The table below gives the maximum shift of a host atom and defect formation energy of 11 point defects in crystals that contain nickel, as calculated with SevenNet-0 in SevenNet.

\begin{tabular}{lrrrr}
\hline
crystal & crystal structure & defect & max. shift of a host atom (Å) & defect formation energy (eV) \\
\hline
Hf4Ni4Si3Pb & P-43m & Pb-on-Ni antisite, cell of 24 atoms & 0.6 & 4.0 \\
YNi5 & P6/mmm & Y-on-Ni antisite (6-fold site), cell of 36 atoms & 0.2 & 3.3 \\
NiPd2RuGe2 & P-4m2 & Ge vacancy, cell of 23 atoms & 0.2 & 2.5 \\
In2Ni3S2 & R-3m & N interstitial, cell of 29 atoms & 0.3 & 2.1 \\
NiPtSi2 & Pmn2\_1 & Pt vacancy, cell of 31 atoms & 0.3 & 1.9 \\
Al4Ni & R-3m & Al interstitial, cell of 36 atoms & 2.7 & 1.4 \\
NiSb2 & Pnnm & Ni vacancy, cell of 23 atoms & 0.1 & 1.1 \\
NiCu2 & Immm & Cu vacancy, cell of 26 atoms & 0.1 & 1.0 \\
Al3NiRh2 & P-3m1 & Ni-on-Rh antisite, cell of 36 atoms & 0.1 & 1.0 \\
In2Ni & antifluorite & H interstitial, cell of 25 atoms & 0.1 & 0.3 \\
Ni2Pd & P-3m1 & Pd-on-Ni antisite, cell of 27 atoms & 0.1 & -0.2 \\
\hline
\end{tabular}

The defect formation energy is highest for the Pb-on-Ni antisite in Hf4Ni4Si3Pb (4.0 eV) and lowest for the Pd-on-Ni antisite in Ni2Pd (-0.2 eV). A tendency can be seen for the maximum shift of a host atom to be larger where the defect formation energy is higher. This does not hold for the Y-on-Ni antisite in YNi5 and the Al interstitial in Al4Ni. The defect formation energy of the Y-on-Ni antisite in YNi5 is higher (3.3 eV against 1.4 eV), but its maximum shift of a host atom is smaller, at 0.2 Å against 2.7 Å. All defects are neutral, and the energies given are for atoms exchanged with the pure elements.